The following table summarizes calculated Fermi velocity and density of states near the Fermi level for 10 crystals that contain gallium. The calculations employed r2SCAN as implemented in GPAW 26.7.0. The crystal structures entering these calculations had been optimized with PBE. The mean atomic mass requires no calculation and is obtained from the chemical formula.

| crystal | structure | mean Fermi velocity (×10⁵ m/s) | DOS within 0.2 eV of the Fermi level (states/eV per atom) | mean atomic mass (u) |
|---|---|---|---|---|
| GaSe | NiAs type | 8.375 | 0.3 | 74.35 |
| Al2Ga | Immm | 14.232 | 0.4 | 41.23 |
| Ga2Pt | antifluorite | 10.947 | 0.4 | 111.51 |
| GaBSbAs | P3m1 | 8.916 | 0.4 | 69.30 |
| GaTlSeS | P4/mmm | 8.729 | 0.4 | 96.28 |
| TiGa | P4/mmm | 4.657 | 0.6 | 58.80 |
| Hf2AlGa | Cmmm | 4.866 | 0.7 | 113.42 |
| Ti2AlGa | P4/mmm | 4.020 | 0.7 | 48.11 |
| HfGa | WC type | 4.193 | 1.0 | 124.11 |
| La3Ga | Cu3Au type | 3.212 | 1.3 | 121.61 |

The data indicate an inverse tendency: where the Fermi velocity is higher, the density of states near the Fermi level is mostly lower. This tendency is not without exceptions. Although Al2Ga has the higher Fermi velocity (14.232 ×10⁵ m/s against 8.375 ×10⁵ m/s for GaSe), its density of states near the Fermi level of 0.4 states/eV per atom is higher than that of GaSe, 0.3 states/eV per atom. Of all entries, La3Ga shows the highest density of states near the Fermi level, 1.3 states/eV per atom, whereas the density of states near the Fermi level of GaSe, 0.3 states/eV per atom, is the lowest.